**Table of formation energy, volume per atom and density for crystals of three elements**

For 14 crystals of three elements, the formation energy, volume per atom and density were calculated with PBE in VASP 6.6.1 and are given in the table.

```
crystal                    formation energy (eV/atom)  volume per atom (Å³)  density (g/cm³)
HfTi3O8 (Imm2)                                 -3.151                  11.2            5.568
Hf3GeO8 (P2/m)                                 -3.007                  12.0            8.494
RbNiF3 (cubic perovskite)                      -2.182                  14.0            4.768
SrSnO3 (cubic perovskite)                      -2.176                  13.9            6.074
Al3As2P (Cc)                                   -0.532                  22.6            3.206
CoIrSi4 (P4/mmm)                               -0.474                  14.2            7.103
Hf4Ge3Sn (R3m)                                 -0.410                  21.4           10.207
Tl3AsS3 (R3m)                                  -0.311                  29.1            6.383
NiAsSe (P2_13)                                 -0.294                  16.9            6.950
Li2AlIn (Heusler)                              -0.184                  17.5            3.695
Fe2Pd3Pt3 (P-4m2)                              -0.151                  14.8           14.262
Ge2SnTe3 (Cm)                                  -0.142                  30.3            5.914
Fe2CoNi (R3m)                                   0.056                  11.4            8.359
VAlC2 (R3m)                                     0.100                  11.9            3.548
```

The volume per atom ranges from 11.2 Å³ for HfTi3O8 to 30.3 Å³ for Ge2SnTe3. No systematic connection between the volume per atom and the formation energy can be made out from the values listed.